### Computed formation energies of crystals that contain nitrogen

For 13 crystals that contain nitrogen, formation energies were calculated with RPBE in VASP. The table sums up what came out. The mean atomic mass column is worked out from the formula and is not an output of the calculations.

```
crystal	structure	mean atomic mass (u)	formation energy (eV/atom)
NbBiN2Cl2	Cmmm	67	-0.2267
MoN	NiAs type	55	-0.2417
ScGaN2	P4/mmm	36	-0.7054
AlBN2	P-4m2	16	-0.8082
Sc3In2N5	I4/mmm	43	-0.8283
ZrHfWN3	P3m1	83	-0.9240
ZrSi2N4	I-42d	29	-0.9464
TaNbN2	P-6	75	-0.9560
TaNb3N4	C2	64	-0.9666
ZrN	NiAs type	53	-1.2403
ZrHfAlN3	P3m1	56	-1.2820
Sc5InN6	P2/m	35	-1.3439
ScN	rock salt	29	-1.7359
```

There is no obvious pattern connecting mean atomic mass with formation energy in the table. The formation energy is highest for NbBiN2Cl2, at -0.2267 eV/atom, and lowest for ScN, at -1.7359 eV/atom.